# Calculated substitution energy, change in volume per atom and distance to the site's neighbours of silicon-doped crystals

In what follows, 16 silicon-doped crystals are compared by their substitution energy, change in volume per atom and distance to the site's neighbours, all calculated with PBE+D3(BJ) in VASP 6.6.1.

```json
[
  {"crystal": "SbPO4", "crystal structure": "P2_1/m", "defect": "Si-doped, cell of 24 atoms", "substitution energy (eV)": 0.7, "change in volume (%)": -1.369, "mean distance to neighbours (Å)": 1.6461},
  {"crystal": "Al2GaB3P3N3", "crystal structure": "P-62m", "defect": "Si-doped, cell of 36 atoms", "substitution energy (eV)": -0.2, "change in volume (%)": -3.694, "mean distance to neighbours (Å)": 1.7017},
  {"crystal": "B3PN2", "crystal structure": "R32", "defect": "Si-doped, cell of 36 atoms", "substitution energy (eV)": 2.7, "change in volume (%)": 4.449, "mean distance to neighbours (Å)": 2.0982},
  {"crystal": "Pd3P2S8", "crystal structure": "P-3m1", "defect": "Si-doped, cell of 26 atoms", "substitution energy (eV)": -0.1, "change in volume (%)": -2.173, "mean distance to neighbours (Å)": 2.1384},
  {"crystal": "Sb2TeSeS", "crystal structure": "R3m", "defect": "Si-doped, cell of 35 atoms", "substitution energy (eV)": 0.3, "change in volume (%)": -0.301, "mean distance to neighbours (Å)": 2.2003},
  {"crystal": "Ga3InS4", "crystal structure": "P3m1", "defect": "Si-doped, cell of 32 atoms", "substitution energy (eV)": 1.6, "change in volume (%)": -0.697, "mean distance to neighbours (Å)": 2.2691},
  {"crystal": "GaInS2", "crystal structure": "R3m", "defect": "Si-doped, cell of 28 atoms", "substitution energy (eV)": 1.8, "change in volume (%)": -0.078, "mean distance to neighbours (Å)": 2.3109},
  {"crystal": "GaInSe2", "crystal structure": "P-6m2", "defect": "Si-doped, cell of 32 atoms", "substitution energy (eV)": 1.6, "change in volume (%)": 0.039, "mean distance to neighbours (Å)": 2.3990},
  {"crystal": "Se", "crystal structure": "P3_121", "defect": "Si-doped, cell of 27 atoms", "substitution energy (eV)": 0.4, "change in volume (%)": -3.368, "mean distance to neighbours (Å)": 2.4235},
  {"crystal": "Al4TeSe2S", "crystal structure": "P3m1", "defect": "Si-doped, +0.75% biaxial strain in the (0001) plane, cell of 32 atoms", "substitution energy (eV)": 1.8, "change in volume (%)": -0.616, "mean distance to neighbours (Å)": 2.4328},
  {"crystal": "InSe", "crystal structure": "P-6m2", "defect": "Si-doped, cell of 32 atoms", "substitution energy (eV)": 1.5, "change in volume (%)": -0.978, "mean distance to neighbours (Å)": 2.4383},
  {"crystal": "As4P", "crystal structure": "Cm", "defect": "Si-doped, cell of 30 atoms", "substitution energy (eV)": 0.2, "change in volume (%)": -1.304, "mean distance to neighbours (Å)": 2.4588},
  {"crystal": "Ga4Te2SeS", "crystal structure": "P3m1", "defect": "Si-doped, cell of 32 atoms", "substitution energy (eV)": 1.2, "change in volume (%)": -0.405, "mean distance to neighbours (Å)": 2.5430},
  {"crystal": "BiSbBr6", "crystal structure": "R3", "defect": "Si-doped, cell of 32 atoms", "substitution energy (eV)": 1.5, "change in volume (%)": -2.458, "mean distance to neighbours (Å)": 2.5764},
  {"crystal": "GaTe", "crystal structure": "P6_3/mmc", "defect": "Si-doped, cell of 32 atoms", "substitution energy (eV)": 1.4, "change in volume (%)": -0.528, "mean distance to neighbours (Å)": 2.5919},
  {"crystal": "BiSbTe3", "crystal structure": "R3m", "defect": "Si-doped, cell of 35 atoms", "substitution energy (eV)": 1.1, "change in volume (%)": -1.338, "mean distance to neighbours (Å)": 3.0166}
]
```

Between Si-doped Al2GaB3P3N3 and Si-doped B3PN2 lies the full spread in substitution energy, from -0.2 eV to 2.7 eV. Crystals with a larger change in volume per atom mostly have a higher substitution energy as well. An exception appears with Si-doped Sb2TeSeS and Si-doped BiSbBr6. Although Si-doped Sb2TeSeS has the larger change in volume per atom (-0.301 % against -2.458 %), its substitution energy of 0.3 eV is lower than the 1.5 eV of Si-doped BiSbBr6.

The energies listed are for neutral defects, with atoms exchanged with the pure elements.